Formation energy and elastic constant C13 of crystals of space group I-42m that contain tellurium

For 11 crystals of space group I-42m that contain tellurium, the formation energy and elastic constant C13 were calculated with PBEsol, using the unnamed plane-wave code. The results are given in the following table.

```
crystal     formation energy (eV/atom)  C13 (GPa)
Li2CdSiTe4                       −0.48         23
NaMg2AlTe4                       −0.71         28
Mg2AlAgTe4                       −0.55         36
Mg2AlAuTe4                       −0.52         38
Al4GeSb2Te                       −0.13         40
Zn2AlAgTe4                       −0.35         42
Ag2HgSiTe4                       −0.06         43
Zn2AlAuTe4                       −0.32         44
CdAu2GeTe4                       −0.07         47
CdAu2SiTe4                       −0.07         48
Cu3SbTe4                         −0.01         49
```

Of the crystals in the table, Cu3SbTe4 had the highest elastic constant C13, at 49 GPa, and Li2CdSiTe4 the lowest, at 23 GPa. A tendency was apparent for the formation energy to be higher in crystals whose elastic constant C13 was higher. A comparison of Mg2AlAgTe4 and Li2CdSiTe4 gave a contrary result: Mg2AlAgTe4 had a higher elastic constant C13 (36 GPa, against 23 GPa for Li2CdSiTe4), but its formation energy was lower (−0.55 eV/atom, against −0.48 eV/atom). Among the crystals in the table, 3 contain magnesium. Their mean elastic constant C13 was 34 GPa, while that of the others was 42 GPa.